Table of maximum shift of a host atom, density of states near the Fermi level, defect formation energy and outward shift of the neighbours for point defects in crystals that contain niobium

The table contains 10 point defects in crystals that contain niobium together with their maximum shift of a host atom, density of states near the Fermi level, defect formation energy and outward shift of the neighbours, which were calculated with PBEsol in the unnamed code.

| crystal | crystal structure | defect | max. shift of a host atom (Å) | DOS within 0.4 eV of the Fermi level (states/eV per atom) | defect formation energy (eV) | mean outward shift of neighbours (Å) |
|---|---|---|---|---|---|---|
| Ta5NbC3 | Cm | Nb-on-C antisite (next to 1 Nb and 5 Ta), cell of 36 atoms | 0.675 | 0.438 | 8.96 | 0.3 |
| Nb3CrS6 | P6_322 | Nb vacancy (site 1 of 2), cell of 39 atoms | 0.106 | 0.274 | 4.43 | 0.0 |
| Nb3Ru | P4/mmm | Ru-on-Nb antisite (next to 4 Nb and 4 Ru), cell of 32 atoms | 0.042 | 0.704 | 0.54 | 0.0 |
| TiNbSi4 | F222 | Ti-on-Nb antisite, cell of 36 atoms | 0.044 | 0.280 | −0.08 | 0.0 |
| NbW2Mo2C5 | P3m1 | W-on-Nb antisite, cell of 40 atoms | 0.036 | 0.298 | −0.01 | 0.0 |
| TaNb4Mo5 | P4/mmm | Nb-on-Ta antisite, cell of 40 atoms | 0.006 | 0.700 | 0.14 | 0.0 |
| Ti3NbSi4 | Pmmm | Ti vacancy (next to 8 Si and 4 Ti), cell of 31 atoms | 0.120 | 0.614 | 1.87 | 0.0 |
| Hf2Ti2NbN5 | Imm2 | Hf-on-Nb antisite, cell of 50 atoms | 0.052 | 0.398 | −1.38 | 0.0 |
| ZrNb3C4 | R-3m | Nb vacancy (site 2 of 2), cell of 31 atoms | 0.064 | 0.290 | 5.44 | 0.0 |
| Ta7Nb9 | Pm-3m | Nb vacancy (next to 1 Nb and 7 Ta), cell of 31 atoms | 0.135 | 1.283 | 3.15 | −0.1 |

- At the top end, the maximum shift of a host atom of the Nb-on-C antisite in Ta5NbC3 was 0.675 Å. At the bottom end was the Nb-on-Ta antisite in TaNb4Mo5, with a maximum shift of a host atom of 0.006 Å.
- I found that a higher defect formation energy usually went together with a larger maximum shift of a host atom.
- The Nb-on-Ta antisite in TaNb4Mo5 and the Hf-on-Nb antisite in Hf2Ti2NbN5 went against this. With 0.14 eV, the Nb-on-Ta antisite in TaNb4Mo5 had a higher defect formation energy than the Hf-on-Nb antisite in Hf2Ti2NbN5, which had −1.38 eV. Even so, the maximum shift of a host atom of the Nb-on-Ta antisite in TaNb4Mo5, 0.006 Å, was smaller than that of the Hf-on-Nb antisite in Hf2Ti2NbN5, 0.052 Å.

Only neutral defects were considered, with energies given relative to exchanging atoms with the pure elements.